We calculate the band gaps of 8 crystals of space group Amm2 that contain antimony with WC, using FLEUR, and collect the results in the table below. The structures come from an earlier relaxation with r2SCAN, not with the method used here. Note the difference in origin: the calculations give the other values, while the formula gives the mean atomic mass.

```
crystal	band gap (eV)	mean atomic mass (u)
ZnIn2SnSb4	0.0	112.60
InAlSb2	0.0	96.33
In4Sb3As	0.0	112.44
In4SbAs3	0.0	100.73
Al4Sb3As	0.4	68.52
Al4SbAs3	0.7	56.81
SnPbSb2Cl2O4	1.8	70.43
SnPbBiSbCl2O4	2.0	79.15
```

The mean atomic mass and the band gap mostly move in opposite directions: where the mean atomic mass is higher, the band gap is usually smaller. The tendency breaks for SnPbBiSbCl2O4 and Al4Sb3As. With 79.15 u against 68.52 u, the mean atomic mass of SnPbBiSbCl2O4 is higher, yet its band gap (2.0 eV) is larger than that of Al4Sb3As (0.4 eV). Split the table into the 4 crystals that contain indium and the rest. The mean band gap is 0.0 eV in the first group and 1.2 eV in the second. As a rule, WC gives band gaps below the measured ones.